This table holds calculated band gap, effective electron mass and effective hole mass for 9 crystals that contain aluminium. The method was LAK, and the program was VASP 6.6.1. The structures used here had been relaxed with PBEsol. The mean atomic mass is not a calculated result but follows from the formula.

| crystal | band gap (eV) | electron mass (mₑ) | mean atomic mass (u) | hole mass (mₑ) |
|---|---|---|---|---|
| YSc2AlN4 (Pm) | 2.2 | 0.73 | 32.73 | 0.568 |
| Al3GaAg4O8 (R-3m) | 2.0 | 0.48 | 44.38 | 0.835 |
| Al7GaN8 (P3m1) | 4.5 | 0.35 | 23.17 | 0.810 |
| Al6BiSbAs4 (C222) | 1.5 | 0.34 | 66.03 | 0.234 |
| Sc2AlGaN4 (P3m1) | 3.6 | 0.32 | 30.33 | 3.528 |
| YAl4InN6 (P3m1) | 2.3 | 0.32 | 32.97 | 0.864 |
| AlIn2AsP2 (Cm) | 2.0 | 0.17 | 65.58 | 0.321 |
| AlGaInAs3 (P1) | 1.6 | 0.09 | 72.72 | 0.197 |
| AlGaInSb3 (P3m1) | 0.4 | 0.05 | 96.13 | 0.110 |

A larger band gap tends to go with a larger effective hole mass, though not without exceptions. The tendency fails for Al7GaN8 and YAl4InN6: band gap 4.5 eV against 2.3 eV, effective hole mass 0.810 mₑ against 0.864 mₑ. The crystal with the larger band gap, Al7GaN8, has the smaller effective hole mass.